Table of elastic constant C44 and Debye temperature for crystals of three elements

The elastic constant C44 and Debye temperature shown here for 9 crystals of three elements come from PET-OMat-S calculations run in UPET 0.3.1.

```
crystal      structure  C44 (GPa)  elastic Debye temperature (K)
Hg3SeS2           P31m       13.3                          158.1
ThGa2Ru2        I4/mmm       13.0                          214.1
GaInS3             R3c        8.1                          243.2
Fe5NiTe6         P-3m1       31.9                          256.1
Ge4SnC            P3m1       28.9                          267.3
HfNiGe    half-Heusler       85.4                          370.6
Ti2PtMo        Heusler       70.3                          375.0
Ti2SiN            R-3m       23.3                          429.1
Nb2RuC        P6_3/mmc       60.0                          442.2
```

The highest Debye temperature in the table belongs to Nb2RuC (442.2 K), the lowest to Hg3SeS2 (158.1 K). As a rule, a higher elastic constant C44 goes with a higher Debye temperature in this table, though not in every case. Not every pair follows this. For Hg3SeS2, the elastic constant C44 is higher than for GaInS3 (13.3 GPa against 8.1 GPa), but the Debye temperature is lower (158.1 K against 243.2 K).